### Band gap, mean nearest-neighbour distance and formation energy across a set of crystals of space group C2/c

Each row of the table is one of 19 crystals of space group C2/c, and the columns give the band gap, mean nearest-neighbour distance and formation energy. These values were obtained by calculation with PBE in the unnamed code.

```
crystal    band gap (eV)  mean nearest-neighbour distance (Å)  formation energy (eV/atom)
GaAuS3              0.40                               2.3861                      -0.189
RbBiO2              2.16                               2.2970                      -1.335
CaAl4O7             4.01                               1.8121                      -3.034
FeHO2               0.42                               1.5716                      -1.108
Cr2Cl5              0.26                               2.3645                      -0.967
Li2WO3              0.00                               1.9819                      -1.957
CaGa4O7             2.53                               1.8899                      -2.076
AgBiO2              1.17                               2.2397                      -0.682
KFeTe2              0.27                               2.8101                      -0.472
AuSbS3              0.00                               2.4475                      -0.015
Co4B3               0.00                               1.9645                      -0.267
Li2PdO2             0.00                               1.9799                      -1.066
TiSiGe              0.00                               2.5889                      -0.467
ScTaO4              3.78                               1.9502                      -3.124
Ru2O3               0.00                               2.0281                      -0.742
Hf4Ta2In5           0.00                               2.9369                      -0.041
TiVO4               0.00                               1.8851                      -2.660
Na2LiAgO2           1.66                               2.1225                      -1.026
Li2SnO3             2.50                               2.0804                      -1.857
```

Of all the crystals listed, Hf4Ta2In5 has the largest mean nearest-neighbour distance and FeHO2 the smallest mean nearest-neighbour distance, with 2.9369 Å and 1.5716 Å. Sort the rows by formation energy and the mean nearest-neighbour distance mostly climbs along with it, so a higher formation energy usually means a larger mean nearest-neighbour distance. Co4B3 and RbBiO2 run against this tendency. Co4B3 has the higher formation energy of the two (-0.267 eV/atom and -1.335 eV/atom), while its mean nearest-neighbour distance is smaller (1.9645 Å and 2.2970 Å).